The table below lists the distance to the site's neighbours and maximum gap near the Fermi level of 12 tellurium-doped crystals, all of which were calculated with PBEsol in the unnamed code.

<table>
<tr><th>crystal</th><th>crystal structure</th><th>defect</th><th>mean distance to neighbours (Å)</th><th>max. gap near the Fermi level (eV)</th></tr>
<tr><td>HfSe2</td><td>–</td><td>Te-doped, sheet, cell of 48 atoms</td><td>2.874</td><td>0.37</td></tr>
<tr><td>MgSe</td><td>rock salt</td><td>Te-doped, cell of 54 atoms</td><td>2.839</td><td>1.63</td></tr>
<tr><td>AlGa2In3Se3S3</td><td>–</td><td>Te-doped, sheet, cell of 36 atoms</td><td>2.769</td><td>1.14</td></tr>
<tr><td>SbS2</td><td>–</td><td>Te-doped, sheet, cell of 30 atoms</td><td>2.761</td><td>1.13</td></tr>
<tr><td>Cd4Se3S</td><td>Cm</td><td>Te-doped, cell of 32 atoms</td><td>2.758</td><td>0.49</td></tr>
<tr><td>WS2</td><td>–</td><td>Te-doped, sheet, cell of 36 atoms</td><td>2.708</td><td>1.89</td></tr>
<tr><td>AlAs</td><td>wurtzite</td><td>Te-doped, cell of 48 atoms</td><td>2.691</td><td>1.55</td></tr>
<tr><td>AlGa5As3P3</td><td>Pm</td><td>Te-doped, cell of 24 atoms</td><td>2.671</td><td>0.91</td></tr>
<tr><td>ZnS</td><td>P6_3mc</td><td>Te-doped, cell of 32 atoms</td><td>2.530</td><td>1.62</td></tr>
<tr><td>MgPSe3</td><td>–</td><td>Te-doped, sheet, cell of 40 atoms</td><td>2.418</td><td>1.88</td></tr>
<tr><td>AgCSN</td><td>Pnnm</td><td>Te-doped, cell of 32 atoms</td><td>2.031</td><td>1.96</td></tr>
<tr><td>SiO2</td><td>I-42d</td><td>Te-doped, cell of 24 atoms</td><td>1.968</td><td>4.00</td></tr>
</table>

Of all the crystals listed, Te-doped SiO2 shows the largest maximum gap near the Fermi level (4.00 eV) and Te-doped HfSe2 the smallest (0.37 eV). On the whole, the maximum gap near the Fermi level is smaller where the distance to the site's neighbours is larger, even if not every pair of crystals follows this pattern. Not all crystals follow the trend, as Te-doped MgSe and Te-doped AlGa5As3P3 show. The distance to the site's neighbours is larger for Te-doped MgSe (2.839 Å versus 2.671 Å), but the maximum gap near the Fermi level of Te-doped MgSe, 1.63 eV, is larger than that of Te-doped AlGa5As3P3, 0.91 eV.